We calculate the lattice parameter c and volume per atom of 9 crystals of space group Cmme that contain molybdenum with r2SCAN, running GPAW 26.7.0, and collect the results in this table. We derive the mean atomic mass from the chemical formula, not from the calculations.

```
crystal   c (Å)  volume per atom (Å³)  mean atomic mass (u)
WMoSi4    9.087                 13.46                    65
NbMoSi4   9.163                 14.04                    50
HfMoSi4   9.383                 14.78                    64
ZrMoSi4   9.499                 15.01                    50
WMo       8.947                 15.83                   140
W2Mo     13.393                 15.88                   155
TiMo      8.937                 16.25                    72
AgMo      9.280                 16.54                   102
NbMo      9.107                 16.75                    94
```

We see no clear link between the mean atomic mass and the lattice parameter c across this table. TiMo shows the smallest lattice parameter c (8.937 Å), while W2Mo shows the largest (13.393 Å).